Young's modulus, density and lattice parameter a of crystals of space group Pm-3m

The table lists the Young's modulus, density and lattice parameter a of 6 crystals of space group Pm-3m, as calculated with r2SCAN+D3(BJ) in GPAW. Unlike the other columns, the mean atomic mass follows directly from the formula.

| crystal | Young's modulus (GPa) | density (g/cm³) | a (Å) | mean atomic mass (u) |
|---|---|---|---|---|
| SrB6 | 291 | 3.479 | 4.1751 | 21.78 |
| Na4HF3 | 80 | 2.541 | 4.6106 | 18.75 |
| K3NaH4 | 32 | 1.502 | 5.4240 | 18.04 |
| Na4H3F | 62 | 1.835 | 4.6894 | 14.25 |
| CaB6 | 234 | 2.487 | 4.1227 | 14.99 |
| KNa3H4 | 43 | 1.470 | 5.0220 | 14.01 |

Young's modulus and lattice parameter a tend to run in opposite directions: where the Young's modulus is higher, the lattice parameter a is mostly smaller. An exception is found for SrB6 and CaB6: the Young's modulus of SrB6 is higher (291 GPa against 234 GPa), yet its lattice parameter a is larger (4.1751 Å against 4.1227 Å). The highest Young's modulus in the table is found for SrB6 (291 GPa), the lowest for K3NaH4 (32 GPa).